Results for crystals of space group I-4: density, Poisson's ratio and Debye temperature

For 10 crystals of space group I-4, the density, Poisson's ratio and Debye temperature were calculated with PBEsol, using VASP 6.6.1, and are collected in the table below.

| crystal | density (g/cm³) | Poisson's ratio | elastic Debye temperature (K) |
|---|---|---|---|
| InTlAg2S4 | 5.6 | 0.38 | 190.49 |
| YScV2O8 | 4.6 | 0.35 | 523.18 |
| GaInAg2Te4 | 6.0 | 0.35 | 173.56 |
| Al2CuAgTe4 | 5.4 | 0.33 | 217.27 |
| BaLiAgGeSe4 | 5.2 | 0.32 | 201.48 |
| AlGaCu2Te4 | 5.7 | 0.30 | 237.41 |
| Cd2SiGeAs4 | 5.3 | 0.29 | 274.48 |
| In2HgS4 | 5.2 | 0.28 | 196.02 |
| AlGaHgS4 | 4.6 | 0.27 | 264.76 |
| Be2SiSnP4 | 3.3 | 0.22 | 527.40 |

The Debye temperature ranges from 173.56 K for GaInAg2Te4 to 527.40 K for Be2SiSnP4. On the whole, the Debye temperature and the density move in opposite directions: where the Debye temperature is higher, the density is mostly lower. Compare AlGaCu2Te4 with In2HgS4: the Debye temperature is higher for AlGaCu2Te4 (237.41 K) than for In2HgS4 (196.02 K), while the density of AlGaCu2Te4 (5.7 g/cm³) is higher than that of In2HgS4 (5.2 g/cm³). This is an exception to the tendency. The Debye temperature of YScV2O8 (523.18 K) is close to that of Be2SiSnP4 (527.40 K). Their density, however, differs clearly, at 4.6 g/cm³ against 3.3 g/cm³. Averaged over the 4 crystals that contain silver, the Debye temperature comes to 195.70 K, compared with 337.21 K for the rest.